Table of basal-plane lattice thermal conductivity at 300 K, electronic permittivity and elastic constant C13 for crystals that contain tin

For each of 7 crystals that contain tin, the table shows the basal-plane lattice thermal conductivity at 300 K, electronic permittivity and elastic constant C13. These figures were computed with PBEsol, using VASP 6.6.1.

\begin{tabular}{lrrrr}
\hline
crystal & structure & basal-plane lattice thermal conductivity at 300 K (W/(m K)) & electronic relative permittivity & C13 (GPa) \\
\hline
Ba3HfSn2O9 & P-3m1 & 5.29 & 4.62 & 97 \\
Ba2TiSnO6 & P4mm & 6.13 & 5.13 & 86 \\
MgSnO3 & R-3 & 13.08 & 3.87 & 83 \\
CaSnB2O6 & R-3 & 12.01 & 3.33 & 80 \\
LiSnBO4 & I-4 & 8.70 & 3.44 & 62 \\
MgSnN2 & R-3m & 18.18 & 6.66 & 57 \\
SnS2 & I-42d & 1.00 & 5.90 & 17 \\
\hline
\end{tabular}

No clear trend links the basal-plane lattice thermal conductivities at 300 K to the elastic constants C13 in these data.